Let me start with what is in the table: 16 crystals that contain lanthanum and their maximum zone-centre phonon frequency without LO shift, elastic constant C11, Grüneisen parameter and linear thermal expansion coefficient at 300 K, each value from a Quantum ESPRESSO 7.5 calculation with PBEsol.

\begin{tabular}{lrrrr}
\hline
crystal & max. phonon at Γ, no LO shift (cm⁻¹) & C11 (GPa) & Grüneisen parameter at 300 K & linear thermal expansion at 300 K (×10⁻⁶/K) \\
\hline
LaC2 (I4/mmm) & 1664 & 142.99 & 1.438 & 10 \\
LaB2C2 (P4/mbm) & 1302 & 437.74 & 1.080 & 5 \\
LaB6 (Pm-3m) & 1287 & 487.94 & 1.221 & 5 \\
LaScO3 (P-6m2) & 649 & 157.28 & 1.476 & 8 \\
LaAlSi (I4\_1md) & 426 & 128.46 & 1.386 & 9 \\
KLaO2 (R-3m) & 414 & 166.53 & 1.416 & 14 \\
RbLaO2 (R-3m) & 412 & 158.05 & 1.451 & 14 \\
La2SO2 (P-3m1) & 404 & 176.51 & 1.538 & 9 \\
La2SeO2 (P-3m1) & 387 & 161.95 & 1.557 & 9 \\
La2S3 (P-3m1) & 267 & 103.77 & 1.252 & 11 \\
KLaS2 (R-3m) & 239 & 85.13 & 1.331 & 16 \\
LaIn3 (Cu3Au type) & 146 & 98.13 & 1.864 & 17 \\
LaTl3 (Cu3Au type) & 116 & 81.20 & 2.068 & 19 \\
LaIn (CsCl type) & 104 & 65.41 & 1.382 & 12 \\
LaHg (CsCl type) & 80 & 69.33 & 1.487 & 13 \\
LaTl (CsCl type) & 75 & 62.03 & 1.574 & 13 \\
\hline
\end{tabular}

Nothing in the table has a maximum zone-centre phonon frequency without LO shift above that of LaC2, 1664 cm⁻¹, or below that of LaTl, 75 cm⁻¹. On the whole, maximum zone-centre phonon frequency without LO shift and elastic constant C11 go up together, in the sense that crystals whose maximum zone-centre phonon frequency without LO shift is higher mostly have a higher elastic constant C11. One exception is LaC2 against La2SO2: LaC2 has the higher maximum zone-centre phonon frequency without LO shift (1664 cm⁻¹ against 404 cm⁻¹), yet its elastic constant C11 is lower, 142.99 GPa against 176.51 GPa.